### Comparison of substitution energy, maximum atomic spin moment and change in volume per atom across point defects in crystals that contain oxygen

Listed below are the substitution energy, maximum atomic spin moment and change in volume per atom of 7 point defects in crystals that contain oxygen. None of the values is taken from experiment: each was calculated with HSE06, with VASP used for the runs.

| crystal | crystal structure | defect | substitution energy (eV) | max. spin moment of an atom (μB) | change in volume (%) |
|---|---|---|---|---|---|
| TaInO4 | P2/c | Zn-doped, cell of 24 atoms | 3.5 | 0.18 | -1.30 |
| MgO | rock salt | Ga-doped, cell of 32 atoms | 5.1 | 0.43 | 2.09 |
| InAgO2 | R-3m | Hg-doped, cell of 28 atoms | 5.2 | 0.07 | 1.20 |
| Li3PO4 | Pmn2_1 | N-doped, cell of 32 atoms | 5.6 | 0.56 | 1.08 |
| SiO2 | P6_322 | H-doped, cell of 36 atoms | 7.0 | 0.21 | 1.34 |
| La2O3 | P-3m1 | Ge-doped, cell of 30 atoms | 8.2 | 0.68 | 5.06 |
| HfO2 | P4_2/nmc | Rh-doped, cell of 24 atoms | 9.9 | 0.73 | 0.84 |

The maximum atomic spin moment ranges from 0.07 μB for Hg-doped InAgO2 to 0.73 μB for Rh-doped HfO2. As a rule, though not without exceptions, the substitution energy is higher for those crystals whose maximum atomic spin moment is larger. An exception to this is found in Zn-doped TaInO4 and Hg-doped InAgO2. The maximum atomic spin moment of Zn-doped TaInO4 is larger (0.18 μB against 0.07 μB), yet its substitution energy is lower, at 3.5 eV compared with 5.2 eV.